The table below lists the defect formation energy, maximum shift of a host atom and outward shift of the neighbours of 11 point defects in crystals that contain molybdenum, all calculated with PET-MAD-S 1.6 in UPET 0.3.1.

| crystal | crystal structure | defect | defect formation energy (eV) | max. shift of a host atom (Å) | mean outward shift of neighbours (Å) |
|---|---|---|---|---|---|
| TaW2Mo2N5 | P-6m2 | Ta vacancy, cell of 39 atoms | 0.8 | 0.102 | 0.081 |
| Ta2Mo2CN3 | P3m1 | Mo vacancy (site 2 of 2), cell of 31 atoms | 0.4 | 0.181 | 0.049 |
| MoN | P6_3/mmc | Mo vacancy (site 1 of 2), −1% biaxial strain in the (0001) plane, cell of 31 atoms | 0.4 | 0.154 | 0.040 |
| TiNbRuMo | F-43m | Ru-on-Ti antisite, cell of 32 atoms | 0.3 | 0.043 | 0.013 |
| Nb2W2Mo | I4/mmm | W-on-Mo antisite, cell of 25 atoms | 0.2 | 0.016 | 0.009 |
| W6Mo | C2/m | W vacancy (next to 2 Mo and 6 W), cell of 27 atoms | 3.2 | 0.033 | -0.021 |
| TiAl6Mo | C2/m | Mo-on-Al antisite (next to 8 Al, 1 Mo and 3 Ti), cell of 24 atoms | 1.0 | 0.091 | -0.025 |
| Rh3Mo | P6_3/mmc | Rh vacancy, cell of 23 atoms | 2.1 | 0.064 | -0.034 |
| TiMo7N8 | P3m1 | N vacancy (site 3 of 4), cell of 31 atoms | 2.1 | 0.148 | -0.046 |
| WMo2Si6 | C222 | W vacancy, cell of 35 atoms | 2.4 | 0.084 | -0.049 |
| V5Mo | P-3m1 | Mo vacancy, cell of 35 atoms | 3.0 | 0.080 | -0.065 |

On the whole, crystals with a larger outward shift of the neighbours have a lower defect formation energy, although the pattern is not perfect. The Ta vacancy in TaW2Mo2N5 and the W-on-Mo antisite in Nb2W2Mo are a case where the tendency fails, since the Ta vacancy in TaW2Mo2N5 has the larger outward shift of the neighbours (0.081 Å compared with 0.009 Å) but a defect formation energy that is higher (0.8 eV compared with 0.2 eV). Likewise, the W vacancy in W6Mo has a larger outward shift of the neighbours than the N vacancy in TiMo7N8 (-0.021 Å and -0.046 Å respectively), but the defect formation energy of the W vacancy in W6Mo is higher, with 3.2 eV against 2.1 eV. The outward shift of the neighbours ranges from -0.065 Å for the Mo vacancy in V5Mo up to 0.081 Å for the Ta vacancy in TaW2Mo2N5.

In these results the defects are neutral, and the energies correspond to atoms being exchanged with the pure elements.